**Calculated mean nearest-neighbour distance and band gap, films that contain oxygen**

Calculated values of mean nearest-neighbour distance and band gap for 12 films that contain oxygen are given below. All runs used r2SCAN in the unnamed plane-wave code.

\begin{tabular}{lrrrr}
\hline
crystal & crystal structure & film & mean nearest-neighbour distance (Å) & band gap (eV) \\
\hline
SiO2(10-11) & – & 14 Å, O at the surface & 1.5861 & 2.8 \\
Si6SO11(10-11) & – & 14 Å, S at the surface & 1.6325 & 1.6 \\
Si6SeO11(10-11) & – & 14 Å, Se at the surface & 1.6616 & 1.7 \\
Li3AlGa2O6(010) & Cm & 13.8 Å & 1.7842 & 2.2 \\
IrO2(101) & rutile & 5.2 Å & 1.9088 & 0.0 \\
RuO2(110) & rutile & 9.5 Å & 1.9153 & 0.0 \\
ThZrTiO6(010) & Cm & 3.9 Å & 1.9208 & 4.2 \\
RbReO4(001) & I4\_1/a & 6.5 Å & 1.9248 & 4.8 \\
Pt3O4(111) & Pm-3n & 4.8 Å & 1.9369 & 0.0 \\
SnO2(101) & rutile & 13.3 Å & 2.0328 & 1.3 \\
SrSnO3(001) & Pnma & 11.4 Å & 2.1154 & 1.9 \\
AmRbO2F2(11-20) & R-3m & 4.2 Å & 2.1474 & 0.9 \\
\hline
\end{tabular}

No clear relation between the band gap and the mean nearest-neighbour distance was seen in this table. The mean nearest-neighbour distance was largest for AmRbO2F2(11-20) (2.1474 Å) and smallest for SiO2(10-11) (1.5861 Å).